### Defect formation energy, density of states near the Fermi level, maximum shift of a host atom and outward shift of the neighbours computed for ruthenium vacancies in crystals that contain ruthenium

The defect formation energy, density of states near the Fermi level, maximum shift of a host atom and outward shift of the neighbours given below for 7 ruthenium vacancies in crystals that contain ruthenium come from calculations with PBEsol in VASP 6.6.1.

```
crystal,crystal structure,defect,defect formation energy (eV),DOS within 0.4 eV of the Fermi level (states/eV per atom),max. shift of a host atom (Å),mean outward shift of neighbours (Å)
CoRuSi2Sb2,R3m,"Ru vacancy, cell of 23 atoms",0.6,0.449,0.640,-0.040
Al2CuRu,Amm2,"Ru vacancy (next to 8 Al, 3 Cu and 3 Ru), cell of 23 atoms",1.8,0.353,0.081,-0.025
Al4CuRu,I422,"Ru vacancy, cell of 23 atoms",2.2,0.440,0.075,-0.052
Ru3Re,P6_3/mmc,"Ru vacancy, cell of 23 atoms",3.2,0.759,0.046,-0.018
Ru6WMo,P-6m2,"Ru vacancy (site 2 of 2), cell of 23 atoms",3.0,0.978,0.041,-0.013
NbIrRu2,P4/mmm,"Ru vacancy, cell of 31 atoms",2.7,0.912,0.028,-0.004
RhRu,R-3m,"Ru vacancy, cell of 31 atoms",2.3,1.114,0.024,-0.018
```

The maximum shift of a host atom is largest for the Ru vacancy in CoRuSi2Sb2 (0.640 Å) and smallest for the Ru vacancy in RhRu (0.024 Å). There is a general tendency for the density of states near the Fermi level to be lower where the maximum shift of a host atom is larger. The Ru vacancy in CoRuSi2Sb2 and the Ru vacancy in Al2CuRu run against this tendency. Although the maximum shift of a host atom of the Ru vacancy in CoRuSi2Sb2 is larger, 0.640 Å as against 0.081 Å, its density of states near the Fermi level (0.449 states/eV per atom) is higher than that of the Ru vacancy in Al2CuRu (0.353 states/eV per atom). The defects here carry no charge, and their energies assume exchange of atoms with the pure elements.